Calculations with PBEsol in Quantum ESPRESSO were carried out for 14 films with (100) faces that contain germanium. The resulting surface energy and work function are summarized in the table.

```
crystal        crystal structure   film  surface energy (J/m²)  work function (eV)
GeC3(100)                   Imm2  5.7 Å                   0.78               5.132
Pt2SiGe(100)              Pmn2_1  5.5 Å                   1.54               4.856
Si5Ge3C2(100)               Imm2  5.2 Å                   1.14               4.793
Ni2SiGe(100)              Pmn2_1  5.0 Å                   1.86               4.621
MnAlGe(100)               P4/nmm  3.9 Å                   1.62               4.531
Si3GeC2(100)               I-4m2  9.8 Å                   1.17               4.476
TiVSi3Ge(100)                 C2  8.2 Å                   2.01               4.345
TiNiSiGe(100)             Pmn2_1  7.6 Å                   1.40               4.336
TiGeSb(100)               P4/nmm  7.4 Å                   1.44               4.270
CaZn2Ge2(100)             P4/nmm  6.3 Å                   0.87               4.210
MgMnGe(100)               P4/nmm  5.7 Å                   1.49               4.133
Hf3Ge2(100)               P4/mbm  3.6 Å                   2.40               3.986
CaNiGeH(100)              P4/nmm  7.9 Å                   1.06               3.314
Ba3Ge2(100)             P4_32_12  9.4 Å                   0.61               2.308
```

Values of the surface energy range from 0.61 J/m² for Ba3Ge2(100) to 2.40 J/m² for Hf3Ge2(100). The work function and the surface energy do not appear to be related in any systematic way here. When the table is divided into the 3 crystals that contain carbon and the others, mean surface energies of 1.03 J/m² and 1.48 J/m² are found, respectively.